# Formation energy and lattice parameter a, computed for crystals of space group P4/nmm that contain phosphorus

Listed here are 8 crystals of space group P4/nmm that contain phosphorus with their formation energy and lattice parameter a. The values come from calculations with SevenNet-0, run in SevenNet.

```json
[
  {"crystal": "ZrCoP2", "formation energy (eV/atom)": -0.99, "a (Å)": 3.610},
  {"crystal": "ZrNiP2", "formation energy (eV/atom)": -0.96, "a (Å)": 3.620},
  {"crystal": "LiFeP", "formation energy (eV/atom)": -0.67, "a (Å)": 3.698},
  {"crystal": "ZrPdP2", "formation energy (eV/atom)": -0.86, "a (Å)": 3.741},
  {"crystal": "KMnP", "formation energy (eV/atom)": -0.47, "a (Å)": 3.795},
  {"crystal": "ZrPtP2", "formation energy (eV/atom)": -0.80, "a (Å)": 3.811},
  {"crystal": "BaZnPF", "formation energy (eV/atom)": -1.88, "a (Å)": 4.180},
  {"crystal": "YPt2SnP", "formation energy (eV/atom)": -0.85, "a (Å)": 4.444}
]
```

No clear relation between lattice parameter a and formation energy appears in this table. The lattice parameter a ranges from 3.610 Å for ZrCoP2 to 4.444 Å for YPt2SnP.